Computed band gap and formation energy across crystals that contain phosphorus

Below are 8 crystals that contain phosphorus with their band gap and formation energy, as calculated using VASP 6.6.1 with PBEsol. The mean atomic mass is not a calculated result. It follows directly from the formula.

```
crystal     structure  band gap (eV)  formation energy (eV/atom)  mean atomic mass (u)
Li4PCl           R-3m           0.68                       -0.97                 15.70
Cu4PbP10          R3m           0.26                       -0.13                 51.41
AlIn3P4           R3m           0.99                       -0.28                 61.92
Al2In4SbP5         Pm           0.27                       -0.25                 65.82
In6As4PN         Pmm2           0.00                       -0.10                 86.13
In5Sb3P2         Imm2           0.00                       -0.09                100.13
Bi4PIO4          C2/m           0.25                       -0.92                105.78
LuScBiP        P2_1/m           0.00                       -1.12                114.97
```

Crystals with a larger band gap mostly have a lower mean atomic mass, though not in every case. Against the tendency, Bi4PIO4 shows a larger band gap than In6As4PN (0.25 eV vs. 0.00 eV), while its mean atomic mass is higher (105.78 u vs. 86.13 u).

Measured band gaps are usually larger than those from PBEsol.